The table below gives the ionisation energy, electron affinity and band gap for 9 sheets that contain hafnium. All numbers come from r2SCAN calculations run in VASP 6.6.1. Before these calculations, all structures were relaxed with PBEsol.

| crystal | ionisation energy (eV) | electron affinity (eV) | band gap (eV) |
|---|---|---|---|
| Hf3Te2Se2S2 | 4.9 | 4.8 | 0.00 |
| HfMoSnS6 | 5.8 | 5.6 | 0.28 |
| Zr2Hf4Se11S | 5.9 | 5.1 | 0.79 |
| Zr2Hf4Se7S5 | 6.1 | 5.1 | 0.99 |
| HfS3 | 6.2 | 4.7 | 1.42 |
| ZrHf2Se2S4 | 6.2 | 5.1 | 1.09 |
| ZrHf2SeS5 | 6.5 | 5.1 | 1.33 |
| ZrHfS4 | 6.7 | 5.2 | 1.44 |
| Hf3Se5S | 6.7 | 5.5 | 1.21 |

ZrHfS4 has a band gap of 1.44 eV. This is the largest band gap in the table. Hf3Te2Se2S2 has the smallest band gap, at 0.00 eV. The columns for band gap and ionisation energy show a trend. The ionisation energy mostly increases as the band gap increases. One exception can be seen when HfS3 is compared with Hf3Se5S. HfS3 has the larger band gap, 1.42 eV against 1.21 eV. But its ionisation energy is lower, 6.2 eV against 6.7 eV.